### Table of change in volume per atom and maximum gap near the Fermi level for point defects in crystals that contain selenium

For 15 point defects in crystals that contain selenium, the change in volume per atom and maximum gap near the Fermi level were calculated at the PBEsol level using VASP 6.6.1. The results are collected in the following table.

```
crystal   crystal structure                                                              defect  change in volume (%)  max. gap near the Fermi level (eV)
PbSe              rock salt                                          Ge-doped, cell of 32 atoms                -0.892                                0.22
Cd2SeS                  R3m                    25% As, +0.5% biaxial strain in the (0001) plane                 0.334                                0.27
NaPt2Se3             P6_3mc                                          Sb-doped, cell of 24 atoms                 0.812                                0.33
Sn4Se3S5                R3m                                          Al-doped, cell of 24 atoms                -2.780                                0.34
NaNbSe2            P6_3/mmc                  12.5% Ba, +1.2% biaxial strain in the (0001) plane                 2.263                                0.36
Cd2TeSe               P-4m2  P-doped, −2.4% biaxial strain in the (001) plane, cell of 32 atoms                -1.384                                0.38
CdSe               wurtzite                                          As-doped, cell of 36 atoms                -0.165                                0.39
Sn2SeS3                Ima2                                           P-doped, cell of 24 atoms                -1.054                                0.39
ZnCd4Se5              I-4m2                                                               20% P                -2.922                                0.43
Pb2SeS                 C2/m                                                            6.25% Al                -1.846                                0.47
MnSe                   R-3m                                           I-doped, cell of 28 atoms                 1.091                                0.47
Sn2SeO3                R-3m                                           P-doped, cell of 24 atoms                 0.476                                0.89
NaInSe2                R-3m                                           P-doped, cell of 28 atoms                -0.515                                0.90
CaSeO4               I4_1/a                                          In-doped, cell of 24 atoms                -0.983                                1.04
Mg4Se3S                  Pm                                          Sb-doped, cell of 32 atoms                 2.618                                1.45
```

Within this set, the change in volume per atom does not follow the maximum gap near the Fermi level in any clear way. The maximum gap near the Fermi level ranges from 0.22 eV for Ge-doped PbSe to 1.45 eV for Sb-doped Mg4Se3S.